### Defect formation energy and maximum shift of a host atom computed for a set of hydrogen interstitials

The values of defect formation energy and maximum shift of a host atom shown here for 6 hydrogen interstitials were obtained from calculations with PBE+D3(BJ), run in the unnamed plane-wave code.

```
crystal,crystal structure,defect,defect formation energy (eV),max. shift of a host atom (Å)
Pt3Se4S2,P-3m1,"H interstitial, cell of 37 atoms",0.6,0.5
PtTe2,CdI2 type,"H interstitial, cell of 28 atoms",0.9,0.4
Nb2TeS3,Pmn2_1,"H interstitial, cell of 25 atoms",-0.5,0.1
GaSe,P-6m2,"H interstitial, cell of 33 atoms",1.4,0.3
Nb2Se3S,P-6m2,"H interstitial, cell of 37 atoms",-0.7,0.0
W2Te3Se,Pm,"H interstitial, cell of 25 atoms",0.6,0.1
```

On the whole, defect formation energy and maximum shift of a host atom rise together in this table: where the defect formation energy is higher, the maximum shift of a host atom is mostly larger too. The comparison of the H interstitial in GaSe with the H interstitial in Pt3Se4S2 runs against the tendency: the defect formation energy of the H interstitial in GaSe is higher (1.4 eV against 0.6 eV), whereas its maximum shift of a host atom is smaller (0.3 Å against 0.5 Å). The 3 crystals that contain sulfur have a mean defect formation energy of -0.2 eV, compared with 1.0 eV for the others.